# Table of calculated density, formation energy and band gap: crystals that contain caesium

Listed below are the density, formation energy and band gap of 16 crystals that contain caesium, as calculated with LDA in VASP 6.6.1. No calculation is required for the mean atomic mass, which is determined by the formula.

| crystal | structure | density (g/cm³) | formation energy (eV/atom) | mean atomic mass (u) | band gap (eV) |
|---|---|---|---|---|---|
| CsAg4Se3 | P4/mmm | 7.132 | -0.30 | 100 | 0.0 |
| CsCd4P3 | R-3m | 5.713 | -0.18 | 84 | 0.0 |
| Cs2Hg2Sb2SeS5 | Cm | 5.688 | -0.60 | 96 | 1.1 |
| CsPbI2Br | Pmmm | 5.399 | -1.34 | 135 | 1.9 |
| CsCdI2Br | Fmmm | 5.374 | -1.29 | 116 | 1.1 |
| CsInF3 | Fm-3m | 5.287 | -2.68 | 61 | 2.4 |
| CsGaCuAs2 | P-4m2 | 5.265 | -0.19 | 83 | 0.0 |
| Cs4WSO6 | P3 | 4.885 | -2.01 | 70 | 2.2 |
| CsZnBAs2O8 | P-1 | 4.268 | -1.95 | 37 | 3.6 |
| Cs2Zn2B2As3PO16 | P1 | 4.132 | -2.10 | 36 | 3.8 |
| Cs2MgAsI | Ima2 | 4.101 | -0.94 | 98 | 1.0 |
| Cs2SnCl6 | Fm-3m | 3.960 | -1.74 | 66 | 2.3 |
| CsKMgSe2 | P-4m2 | 3.668 | -0.89 | 71 | 1.5 |
| CsBa2 | P6_3/mmc | 3.345 | 0.17 | 136 | 0.0 |
| CsNa2 | P6_3/mmc | 2.050 | -0.02 | 60 | 0.0 |
| CsNa4 | Immm | 1.701 | 0.04 | 45 | 0.0 |

An inverse relation between band gap and formation energy is seen: the crystals with a larger band gap mostly show a lower formation energy. An exception to this tendency is provided by Cs2Hg2Sb2SeS5 and Cs2MgAsI: Cs2Hg2Sb2SeS5 has the larger band gap of the two (1.1 eV against 1.0 eV), yet its formation energy (-0.60 eV/atom) is higher than that of Cs2MgAsI (-0.94 eV/atom). The formation energy is highest for CsBa2 (0.17 eV/atom) and lowest for CsInF3 (-2.68 eV/atom). The 3 crystals that contain oxygen have a mean formation energy of -2.02 eV/atom, compared with -0.77 eV/atom for the remaining crystals.